Results for crystals of space group P3m1: Debye temperature and volume per atom

Below are 9 crystals of space group P3m1 with their Debye temperature and volume per atom, each calculated with PET-OMAD-S using UPET.

| crystal | elastic Debye temperature (K) | volume per atom (Å³) |
|---|---|---|
| MgCdTe2 | 164.1 | 33.805 |
| ZnCd2Te2Se | 179.8 | 30.095 |
| Zn2Hg2TeS3 | 189.2 | 24.029 |
| In6SbAs4P | 202.4 | 28.758 |
| ZnCdSe2 | 215.1 | 25.191 |
| AlIn2SbAs2 | 236.0 | 28.325 |
| AlGa2Sb2As | 264.5 | 26.672 |
| Al2AsP | 417.9 | 21.636 |
| Si2Ge | 447.6 | 20.788 |

- Of all the crystals listed, MgCdTe2 has the largest volume per atom (33.805 Å³) and Si2Ge the smallest (20.788 Å³).
- On the whole, a larger volume per atom goes with a lower Debye temperature, but not in every case.
- Compare AlIn2SbAs2 and Zn2Hg2TeS3. The volume per atom is larger for AlIn2SbAs2 (28.325 Å³ against 24.029 Å³), but the Debye temperature of AlIn2SbAs2 is higher (236.0 K against 189.2 K), contrary to the trend.
- The 3 crystals that contain cadmium have a mean volume per atom of 29.697 Å³, and the others one of 25.035 Å³.